### Results for point defects in crystals that contain carbon: distance to the site's neighbours, change in volume per atom and maximum gap near the Fermi level

For 12 point defects in crystals that contain carbon, the distance to the site's neighbours, change in volume per atom and maximum gap near the Fermi level were computed with the unnamed plane-wave code using PBEsol. The values are collected in the table below.

```json
[
  {"crystal": "Sc4C3", "crystal structure": "I-43d", "defect": "In-doped, cell of 28 atoms", "mean distance to neighbours (Å)": 2.28, "change in volume (%)": 0.651, "max. gap near the Fermi level (eV)": 0.3},
  {"crystal": "HfSiC2", "crystal structure": "Cm", "defect": "N-doped, cell of 32 atoms", "mean distance to neighbours (Å)": 2.02, "change in volume (%)": -2.029, "max. gap near the Fermi level (eV)": 0.6},
  {"crystal": "SiC", "crystal structure": "R3m", "defect": "14.3% Sb", "mean distance to neighbours (Å)": 2.16, "change in volume (%)": 7.141, "max. gap near the Fermi level (eV)": 0.8},
  {"crystal": "Ge2SnC3", "crystal structure": "Cc", "defect": "P-doped, cell of 36 atoms", "mean distance to neighbours (Å)": 2.34, "change in volume (%)": 2.955, "max. gap near the Fermi level (eV)": 1.2},
  {"crystal": "Y2C3N6", "crystal structure": "C2/m", "defect": "16.7% As", "mean distance to neighbours (Å)": 1.79, "change in volume (%)": 25.530, "max. gap near the Fermi level (eV)": 1.2},
  {"crystal": "HfSi7C8", "crystal structure": "Pm", "defect": "6.25% N", "mean distance to neighbours (Å)": 1.94, "change in volume (%)": -0.542, "max. gap near the Fermi level (eV)": 1.5},
  {"crystal": "Y2CN2O2", "crystal structure": "P6_3/mmc", "defect": "Si-doped, cell of 42 atoms", "mean distance to neighbours (Å)": 1.58, "change in volume (%)": 1.766, "max. gap near the Fermi level (eV)": 2.0},
  {"crystal": "Hf2CN4", "crystal structure": "P-3m1", "defect": "Zr-doped, cell of 28 atoms", "mean distance to neighbours (Å)": 2.11, "change in volume (%)": 0.211, "max. gap near the Fermi level (eV)": 2.4},
  {"crystal": "Al4CO4", "crystal structure": "Cmc2_1", "defect": "3.12% S", "mean distance to neighbours (Å)": 2.23, "change in volume (%)": 0.889, "max. gap near the Fermi level (eV)": 2.7},
  {"crystal": "CuBC4N4", "crystal structure": "P-43m", "defect": "P-doped, cell of 40 atoms", "mean distance to neighbours (Å)": 1.54, "change in volume (%)": 2.632, "max. gap near the Fermi level (eV)": 2.8},
  {"crystal": "C", "crystal structure": "P6_3/mmc", "defect": "N-doped, cell of 72 atoms", "mean distance to neighbours (Å)": 1.57, "change in volume (%)": -0.069, "max. gap near the Fermi level (eV)": 2.9},
  {"crystal": "Si2CO6", "crystal structure": "C2", "defect": "25% B", "mean distance to neighbours (Å)": 1.45, "change in volume (%)": 1.873, "max. gap near the Fermi level (eV)": 6.0}
]
```

No crystal in the table exceeds Si2CO6 with 25% B in maximum gap near the Fermi level (6.0 eV), and none falls below In-doped Sc4C3 (0.3 eV). Crystals with a larger maximum gap near the Fermi level tend to have a smaller distance to the site's neighbours. The tendency is not without exceptions. Thus Al4CO4 with 3.12% S has a larger maximum gap near the Fermi level than Y2C3N6 with 16.7% As (2.7 eV against 1.2 eV), yet its distance to the site's neighbours is larger: 2.23 Å compared with 1.79 Å. Taken together, the 3 crystals that contain oxygen reach a mean maximum gap near the Fermi level of 3.6 eV. For the remaining crystals the mean is 1.5 eV.